Density and lattice parameter a of crystals of the CsCl type

This page collects calculated density and lattice parameter a for 14 crystals of the CsCl type. The calculations were carried out in VASP 6.6.1 at the PBEsol level.

| crystal | density (g/cm³) | a (Å) |
|---|---|---|
| TiAl | 4.0 | 3.16 |
| SrCd | 5.3 | 3.98 |
| VH | 5.6 | 2.48 |
| YZn | 5.9 | 3.52 |
| CuI | 7.0 | 3.56 |
| NbP | 7.0 | 3.08 |
| RbAu | 7.2 | 4.03 |
| GaSb | 7.2 | 3.54 |
| TlCl | 7.5 | 3.77 |
| TlI | 7.8 | 4.14 |
| TlBr | 7.9 | 3.92 |
| ZnAg | 9.5 | 3.12 |
| BBi | 9.9 | 3.33 |
| AuRu | 16.3 | 3.12 |

When the density and the lattice parameter a are compared across the table, no consistent relation is found. The highest density in the table is found for AuRu (16.3 g/cm³), the lowest for TiAl (4.0 g/cm³). No steady trend in density is found down the group in the series TlCl 7.5 g/cm³, TlBr 7.9 g/cm³, TlI 7.8 g/cm³.